The table below lists the Poisson's ratio and bulk modulus of 15 crystals of space group Pm-3m, as calculated with r2SCAN in the unnamed plane-wave code.

| crystal | Poisson's ratio | bulk modulus (GPa) |
|---|---|---|
| Hf4CN3 | 0.229 | 275.01 |
| Zr4CN3 | 0.232 | 256.50 |
| Zr4C3N | 0.195 | 240.29 |
| Sc3HfN4 | 0.188 | 234.39 |
| LaB6 | 0.190 | 180.09 |
| ZnCd3O4 | 0.339 | 156.31 |
| Cd4SO3 | 0.324 | 121.47 |
| Ti3AlGe | 0.306 | 96.57 |
| Y4BiSb3 | 0.239 | 62.44 |
| SnPb3S4 | 0.268 | 57.72 |
| Ca3VSe4 | 0.220 | 56.25 |
| CdPb3Te4 | 0.284 | 44.09 |
| Cs3RbF4 | 0.315 | 26.56 |
| CsRb3H4 | 0.215 | 11.32 |
| Cs3RbH4 | 0.220 | 10.14 |

The table offers no clear connection between the bulk modulus of a crystal and its Poisson's ratio.